The table lists the band gap and lattice parameter a of 10 crystals with the wurtzite structure, calculated with PBEsol in ABINIT.

\begin{tabular}{lrr}
\hline
crystal & band gap (eV) & a (Å) \\
\hline
HgTe & 0.0 & 4.607 \\
InSi & 0.0 & 3.956 \\
MnN & 0.0 & 2.908 \\
InN & 0.0 & 3.536 \\
HgO & 0.0 & 3.804 \\
ZnTe & 1.3 & 4.285 \\
ZnSe & 1.3 & 3.978 \\
BeTe & 2.1 & 3.951 \\
ZnS & 2.1 & 3.781 \\
BeS & 3.4 & 3.413 \\
\hline
\end{tabular}

Sorted by lattice parameter a, the crystals show no systematic order in band gap. Although the lattice parameter a of HgO (3.804 Å) is close to that of ZnS (3.781 Å), the band gap of HgO is 0.0 eV, clearly different from the 2.1 eV of ZnS. Of the crystals listed, HgTe has the largest lattice parameter a, 4.607 Å, and MnN has the smallest, 2.908 Å. The band gaps given here were calculated with PBEsol and are therefore usually smaller than measured ones.